Covered here: 14 films that contain silicon, each with its mean nearest-neighbour distance and density of states near the Fermi level as calculated by PBEsol in GPAW 26.7.0.

<table>
<tr><th>crystal</th><th>crystal structure</th><th>film</th><th>mean nearest-neighbour distance (Å)</th><th>DOS within 0.2 eV of the Fermi level (states/eV per atom)</th></tr>
<tr><td>BaSi(001)</td><td>Cmcm</td><td>10.2 Å</td><td>2.87</td><td>0.781</td></tr>
<tr><td>HfTa2Si4Ge2(001)</td><td>C222</td><td>6.7 Å</td><td>2.64</td><td>0.870</td></tr>
<tr><td>TaSi2(0001)</td><td>P6_222</td><td>6.6 Å</td><td>2.59</td><td>0.819</td></tr>
<tr><td>Ti3Si2Ge10(001)</td><td>–</td><td>11 Å, Si at the surface</td><td>2.58</td><td>0.408</td></tr>
<tr><td>NbSi2(0001)</td><td>P6_222</td><td>10.9 Å</td><td>2.57</td><td>0.752</td></tr>
<tr><td>SrSi2(11-20)</td><td>R-3m</td><td>7.8 Å</td><td>2.56</td><td>0.493</td></tr>
<tr><td>ZrSi2(001)</td><td>Cmcm</td><td>5.5 Å</td><td>2.53</td><td>0.482</td></tr>
<tr><td>TiNbSi4(010)</td><td>P2_1/m</td><td>5.4 Å</td><td>2.48</td><td>0.493</td></tr>
<tr><td>Pt4Si3Ge(100)</td><td>–</td><td>11 Å, Ge at the surface</td><td>2.43</td><td>0.316</td></tr>
<tr><td>PtIrSi2(010)</td><td>Pmc2_1</td><td>18.1 Å</td><td>2.39</td><td>0.173</td></tr>
<tr><td>CoPtSiGe(010)</td><td>Pmc2_1</td><td>6.0 Å</td><td>2.30</td><td>0.546</td></tr>
<tr><td>CoSi2(111)</td><td>fluorite</td><td>18.4 Å</td><td>2.30</td><td>0.476</td></tr>
<tr><td>CoPtSi2(010)</td><td>Pmc2_1</td><td>11.8 Å</td><td>2.29</td><td>0.308</td></tr>
<tr><td>Si2GeC(11-20)</td><td>P3m1</td><td>3.5 Å</td><td>1.92</td><td>0.180</td></tr>
</table>

Values of mean nearest-neighbour distance range from 1.92 Å for Si2GeC(11-20) up to 2.87 Å for BaSi(001). Mean nearest-neighbour distance and density of states near the Fermi level tend to rise together here: where the mean nearest-neighbour distance is larger, the density of states near the Fermi level is usually higher too. Ti3Si2Ge10(001) and CoPtSiGe(010) run against this tendency: Ti3Si2Ge10(001) has the larger mean nearest-neighbour distance of the two (2.58 Å against 2.30 Å), yet its density of states near the Fermi level is lower (0.408 states/eV per atom against 0.546 states/eV per atom). For Ti3Si2Ge10(001) and NbSi2(0001), the mean nearest-neighbour distance hardly differs (2.58 Å against 2.57 Å), while the density of states near the Fermi level does (0.408 states/eV per atom against 0.752 states/eV per atom).